## How point defects in crystals that contain carbon compare in defect formation energy, outward shift of the neighbours and maximum shift of a host atom

For 14 point defects in crystals that contain carbon, the defect formation energy, outward shift of the neighbours and maximum shift of a host atom were calculated with PBEsol in VASP, and the table gathers the results.

| crystal | crystal structure | defect | defect formation energy (eV) | mean outward shift of neighbours (Å) | max. shift of a host atom (Å) |
|---|---|---|---|---|---|
| Si2Ge3C | Cm | Ge-on-Si antisite (next to 2 C), cell of 36 atoms | 0.246 | 0.104 | 0.105 |
| KLaC4 | C2 | C vacancy (5-fold site), cell of 23 atoms | 2.345 | −0.303 | 0.558 |
| Nb2CO | R-3m | O vacancy, cell of 27 atoms | 3.014 | −0.170 | 0.184 |
| TiSi5C6 | P3m1 | C vacancy (site 1 of 6), cell of 47 atoms | 2.148 | −0.038 | 0.215 |
| Ti3CN2 | I4/mmm | Ti vacancy (next to 4 C and 2 N), cell of 29 atoms | 6.385 | 0.040 | 0.089 |
| Si8Ge3C5 | P-4 | C vacancy (site 4 of 4), cell of 31 atoms | 2.270 | 0.101 | 0.128 |
| TiSi2C3 | P3m1 | Si vacancy (site 2 of 4), cell of 47 atoms | 6.846 | 0.417 | 0.493 |
| SiSnC2 | P3m1 | C-on-Si antisite (site 3 of 3), cell of 36 atoms | 4.880 | −0.235 | 0.254 |
| Si3Ge2C5 | R3m | Si vacancy (site 1 of 3), cell of 39 atoms | 5.954 | 0.177 | 0.180 |
| Nb2CN | Imm2 | C vacancy, cell of 31 atoms | 1.580 | 0.027 | 0.036 |
| TaC | P6_3mc | Ta vacancy (site 2 of 2), cell of 31 atoms | 4.343 | 0.208 | 0.676 |
| Y3TlC | Pm-3m | Y-on-Tl antisite, cell of 40 atoms | 3.428 | 0.057 | 0.057 |
| NbVC | P3m1 | C vacancy, cell of 26 atoms | 2.629 | 0.073 | 0.116 |
| TaWCN | Pmm2 | N vacancy, cell of 31 atoms | 4.449 | 0.009 | 0.021 |

As far as this table goes, defect formation energy and maximum shift of a host atom appear unrelated. Of all the crystals listed, the Ta vacancy in TaC has the largest maximum shift of a host atom (0.676 Å) and the N vacancy in TaWCN the smallest maximum shift of a host atom (0.021 Å).

The defects are neutral, and their energies refer to atoms exchanged with the pure elements.